### Densities of states near the Fermi level of crystals that contain oxygen

For 13 crystals that contain oxygen, the table gives the densities of states near the Fermi level. These values come from calculations with optB86b-vdW, carried out in VASP. The structures used here were not relaxed with the same method. They had been relaxed earlier with PBE. The column for mean atomic mass is determined by the formula alone, not by the calculations.

```
crystal      structure  mean atomic mass (u)  DOS within 0.2 eV of the Fermi level (states/eV per atom)
KNb2AlO6        P4/mmm                 34.79                                                       0.21
NbPb2BiO6       P4/mmm                 81.23                                                       0.19
NbSn2BiO6       P4/mmm                 63.53                                                       0.24
RbRu2BiO6       P4/mmm                 59.26                                                       0.51
NbSnPb2O6       P4/mmm                 72.20                                                       0.33
BaSrRu2O6       P4/mmm                 52.31                                                       0.53
Sr2NbBiO6       P4/mmm                 57.31                                                       0.14
RuBiO3             R3c                 71.61                                                       0.69
Nb2Ag2Se3O3         R3                 68.65                                                       0.53
KLaNb2O6        P4/mmm                 45.98                                                       0.30
Sr2TiNbO6       P4/mmm                 41.20                                                       0.20
RbRu2SbO6       P4/mmm                 50.54                                                       0.46
RbLaRu2O6       P4/mmm                 52.25                                                       0.74
```

In this set, the mean atomic mass does not follow the density of states near the Fermi level in any recognisable way. The 8 crystals that contain niobium have a mean density of states near the Fermi level of 0.27 states/eV per atom, the others one of 0.59 states/eV per atom.